### Sheets that contain sulfur: ionisation energy, minimum direct gap and electron affinity

Calculations with HSE06@PBE in GPAW gave the ionisation energy, minimum direct gap and electron affinity of 14 sheets that contain sulfur, which are listed here. All structures were relaxed with r2SCAN+D3(BJ) before these calculations.

| crystal | form | ionisation energy (eV) | minimum direct gap (eV) | electron affinity (eV) |
|---|---|---|---|---|
| SiS2 | 3 layers | 6.257 | 3.09 | 3.6 |
| HfS2 | 3 layers | 6.910 | 2.98 | 4.8 |
| ZrS2 | 4 layers | 6.912 | 2.77 | 4.9 |
| NbS2Br2 | 2 layers | 5.887 | 2.48 | 3.4 |
| GeSnS4 | 3 layers | 6.531 | 2.44 | 4.4 |
| ZrS3 | single layer | 6.503 | 2.18 | 4.3 |
| ZrSn3S8 | 2 layers | 7.255 | 2.13 | 5.5 |
| Sb2S3 | 2 layers | 5.836 | 2.11 | 3.9 |
| ZrHf2Se2S4 | single layer | 6.478 | 1.98 | 4.7 |
| HfSn3S8 | 3 layers | 7.286 | 1.85 | 5.6 |
| Hf4Se3S5 | 2 layers | 6.409 | 1.77 | 4.7 |
| Bi2S3 | 2 layers | 6.534 | 1.42 | 5.1 |
| Sn4TeSe4S3 | 2 layers | 6.334 | 1.30 | 5.1 |
| SrBiS2F | 2 layers | 5.416 | 1.06 | 4.3 |

At 7.286 eV, the ionisation energy of HfSn3S8 is the highest in the set. That of SrBiS2F, 5.416 eV, is the lowest. Crystals with a higher ionisation energy tend to have a larger electron affinity. The tendency does not hold for GeSnS4 and Sn4TeSe4S3. The ionisation energy of GeSnS4 is higher, 6.531 eV against 6.334 eV, but its electron affinity, 4.4 eV, is smaller than that of Sn4TeSe4S3, 5.1 eV. Averaged over the 4 crystals that contain tin, the ionisation energy is 6.851 eV, against 6.314 eV for the rest.